We calculated the formation energy, density and volume per atom of 12 crystals of three elements. The method was LDA, and the program was SIESTA 5.4.2. The calculations do not give the mean atomic mass. We obtain it from the formula.

| crystal | structure | formation energy (eV/atom) | density (g/cm³) | volume per atom (Å³) | mean atomic mass (u) |
|---|---|---|---|---|---|
| LiNbO3 | R-3 | −2.946 | 4.61 | 10.647 | 29.6 |
| BeHgS2 | P3m1 | −0.684 | 6.25 | 18.195 | 68.4 |
| SiGe5Sn2 | P3m1 | 0.074 | 5.20 | 25.086 | 78.6 |
| CrMo2N3 | P-3m1 | −1.068 | 8.72 | 9.070 | 47.7 |
| TaNbIr6 | Fm-3m | −0.683 | 20.59 | 14.388 | 178.4 |
| B4PN3 | P3m1 | −1.080 | 3.43 | 7.037 | 14.5 |
| Ta2WMo | Heusler | −0.158 | 16.56 | 16.089 | 160.4 |
| Ge2SeS | R-3m | −0.348 | 5.21 | 20.418 | 64.1 |
| Ni2SbTe2 | P6_3/mmc | −0.184 | 8.22 | 19.967 | 98.9 |
| Ni2Pt4Ge3 | Amm2 | −0.276 | 14.70 | 14.002 | 124.0 |
| WSiGe | P4mm | −0.194 | 11.29 | 13.954 | 94.9 |
| HfTiC2 | P4/mmm | −0.974 | 9.48 | 10.970 | 62.6 |

In most cases, a crystal with a larger volume per atom also has a higher formation energy. This is a tendency, not a law. Compare BeHgS2 and WSiGe: volume per atom 18.195 Å³ and 13.954 Å³, formation energy −0.684 eV/atom and −0.194 eV/atom. Here the crystal with the larger volume per atom has the lower formation energy, against the trend. Split the table in two. The 4 crystals that contain germanium have a mean volume per atom of 18.365 Å³. The remaining ones average 13.295 Å³.